Calculations with r2SCAN in VASP gave the density and volume per atom of 10 crystals that contain sulfur, which are collected in this table. The mean atomic mass in the table was not a result of the calculations but followed from the formula.

```
crystal,density (g/cm³),mean atomic mass (u),volume per atom (Å³)
TbS (rock salt),7.4,95.5,21.6
Cd2SeS (P3m1),5.1,84.0,27.2
NaTlS2 (P-4m2),4.3,72.9,28.0
As3S (Cu3Au type),5.8,64.2,18.3
ZnS (Cm),4.1,48.7,19.6
Zn2S3 (P-3m1),4.3,45.4,17.4
FeS2 (Pa-3),5.1,40.0,13.1
TiS2 (CdI2 type),3.1,37.3,20.2
SiS3 (Cu3Au type),3.1,31.1,16.6
Li2S (antifluorite),1.7,15.3,15.3
```

The calculated volume per atom was largest for NaTlS2 (28.0 Å³) and smallest for FeS2 (13.1 Å³). In most cases, a larger volume per atom went with a higher mean atomic mass. One counterexample was NaTlS2, whose volume per atom of 28.0 Å³ was larger than that of TbS, at 21.6 Å³. Its mean atomic mass, 72.9 u, was nevertheless lower than the 95.5 u found for TbS.